Listed below are 12 films with (11-20) faces that contain germanium together with their electron affinity, band gap and ionisation energy, as calculated in Quantum ESPRESSO at the PBEsol level.

```
crystal          crystal structure             film  electron affinity (eV)  band gap (eV)  ionisation energy (eV)
GeSiC2(11-20)                  R3m  6.3 Å, H-capped                   2.405          2.464                   4.869
SiGe2Sn(11-20)                P3m1  4.1 Å, H-capped                   2.922          2.477                   5.399
Ge(11-20)                 P6_3/mmc  8.0 Å, H-capped                   3.268          1.372                   4.640
Si3Ge(11-20)                   R3m  5.8 Å, H-capped                   3.368          1.386                   4.755
SiGe(11-20)                   P3m1  7.8 Å, H-capped                   3.426          1.133                   4.558
Si2Ge(11-20)                 P-3m1  7.8 Å, H-capped                   3.521          1.106                   4.626
Si5Ge(11-20)                  P3m1  7.7 Å, H-capped                   3.562          1.106                   4.668
Ge3Sn(11-20)                   R3m  8.3 Å, H-capped                   3.744          0.707                   4.450
GeSb2Se4(11-20)               R-3m            7.6 Å                   4.224          0.583                   4.807
CdGeP2(11-20)                  R3m            4.0 Å                   4.386          1.255                   5.641
Si3Ge2C(11-20)                P3m1            3.6 Å                   4.415          0.528                   4.944
MgGeSe3(11-20)                 R3c           13.2 Å                   5.381          0.551                   5.933
```

The band gap and the electron affinity tend to move in opposite directions: a larger band gap mostly goes with a smaller electron affinity. One case running against this is CdGeP2(11-20), whose band gap (1.255 eV) exceeds that of Si2Ge(11-20) (1.106 eV) while its electron affinity (4.386 eV) is larger than that of Si2Ge(11-20) (3.521 eV).